The densities of states near the Fermi level in this table belong to 7 crystals that contain silicon and result from calculations with LDA in FLEUR MaX-R8.1. The structures come from an earlier relaxation with r2SCAN, not with the method used here. The mean atomic mass is not a result of the calculations. It follows directly from the formula.

```
crystal  structure  mean atomic mass (u)  DOS within 0.2 eV of the Fermi level (states/eV per atom)
W2Si         P-31m                131.92                                                        0.4
IrSi          Pnma                110.15                                                        0.4
PdPtSi2     P2_1/m                 89.42                                                        0.2
TiWSi2      Pmc2_1                 71.97                                                        0.7
WSiC2         P3m1                 58.99                                                        0.4
Ti3WSi4         Pm                 54.97                                                        0.6
Si5C         I-4m2                 25.41                                                        0.1
```

Knowing the density of states near the Fermi level of a crystal here tells you little about its mean atomic mass. TiWSi2 has the highest density of states near the Fermi level in the table, 0.7 states/eV per atom, and Si5C has the lowest, 0.1 states/eV per atom. Split the table into the 4 crystals that contain tungsten and the rest. The mean density of states near the Fermi level is 0.5 states/eV per atom in the first group and 0.2 states/eV per atom in the second.